### Mean nearest-neighbour distance, transverse speed of sound and Poisson's ratio for crystals of three elements

The table lists mean nearest-neighbour distance, transverse speed of sound and Poisson's ratio for 9 crystals of three elements, calculated with MACE-MPA-0 in MACE 0.3.16.

| crystal | structure | mean nearest-neighbour distance (Å) | transverse speed of sound (km/s) | Poisson's ratio |
|---|---|---|---|---|
| MnCdTe2 | C2/m | 2.941 | 1.69 | 0.3242 |
| LaTlSe2 | R-3m | 3.129 | 1.71 | 0.2739 |
| MgSnAs2 | I-42d | 2.641 | 1.95 | 0.3614 |
| ScTaFe | Fmmm | 2.622 | 1.95 | 0.3738 |
| Mg3Te2Se | Imm2 | 2.671 | 1.99 | 0.3435 |
| Al8CuAg3 | C222 | 2.639 | 2.04 | 0.3910 |
| VWO4 | P2_1/c | 1.992 | 3.12 | 0.2999 |
| CrFeO3 | R3c | 1.990 | 3.67 | 0.3016 |
| Y2Si2O7 | P2_1/m | 1.742 | 3.85 | 0.2662 |

The largest mean nearest-neighbour distance belongs to LaTlSe2 (3.129 Å), the smallest to Y2Si2O7 (1.742 Å). By and large, the crystals with the higher transverse speed of sound are those with the smaller mean nearest-neighbour distance. Mg3Te2Se and ScTaFe break the pattern. The transverse speed of sound of Mg3Te2Se is higher (1.99 km/s against 1.95 km/s), but its mean nearest-neighbour distance is larger (2.671 Å against 2.622 Å).